### Crystals that contain thallium: Fermi velocity and density

This entry lists 6 crystals that contain thallium together with their Fermi velocity and density, which I obtained from SCAN calculations in VASP.

```
crystal  structure  mean Fermi velocity (×10⁵ m/s)  density (g/cm³)
MgSc2Tl    Heusler                            2.13             5.96
La2MgTl    Heusler                            2.21             6.82
SrTl     CsCl type                            8.67             7.40
Li2MgTl    Heusler                           10.57             5.61
Li2TlAu      F-43m                           10.87            10.04
TlPb          R-3m                           11.67            11.40
```

I see the density and the Fermi velocity rising together in most cases: a crystal with a higher density usually has a higher Fermi velocity. An exception I find is La2MgTl, whose density (6.82 g/cm³) is higher than that of Li2MgTl (5.61 g/cm³) while its Fermi velocity (2.21 ×10⁵ m/s) is lower than that of Li2MgTl (10.57 ×10⁵ m/s). The 3 crystals that contain magnesium have a mean Fermi velocity of 4.97 ×10⁵ m/s, the others one of 10.40 ×10⁵ m/s. Of all entries, TlPb comes out with the highest Fermi velocity (11.67 ×10⁵ m/s), while MgSc2Tl has the lowest (2.13 ×10⁵ m/s).